For 8 crystals that contain vanadium, the formation energy and density of states near the Fermi level were calculated at the PBE level using CP2K 2026.2. The results are collected in the following table. The mean atomic mass follows from the formula alone and is not computed.

| crystal | mean atomic mass (u) | formation energy (eV/atom) | DOS within 0.2 eV of the Fermi level (states/eV per atom) |
|---|---|---|---|
| ZrVMo2 (P2/m) | 83.5 | 0.068 | 1.16 |
| VRuN (I-4m2) | 55.3 | −0.337 | 0.83 |
| V2S5 (I4/mmm) | 37.5 | −0.373 | 0.67 |
| Hf2TiVSi4 (Pmm2) | 71.0 | −0.403 | 0.64 |
| VCrMo2N4 (P-3m1) | 43.9 | −0.646 | 0.54 |
| Zr3VB4 (Pm) | 46.0 | −0.647 | 0.63 |
| TaVN (P4/nmm) | 82.0 | −0.920 | 0.49 |
| TiVO4 (Cmmm) | 27.1 | −2.650 | 0.48 |

As a rule, though not without exception, a crystal with a higher density of states near the Fermi level also has a higher formation energy. An exception: Zr3VB4 has a higher density of states near the Fermi level than VCrMo2N4 (0.63 states/eV per atom and 0.54 states/eV per atom), but the formation energy of Zr3VB4, −0.647 eV/atom, is lower than that of VCrMo2N4, −0.646 eV/atom. Reading down the density of states near the Fermi level column, the highest value is that of ZrVMo2, 1.16 states/eV per atom, and the lowest value is that of TiVO4, 0.48 states/eV per atom.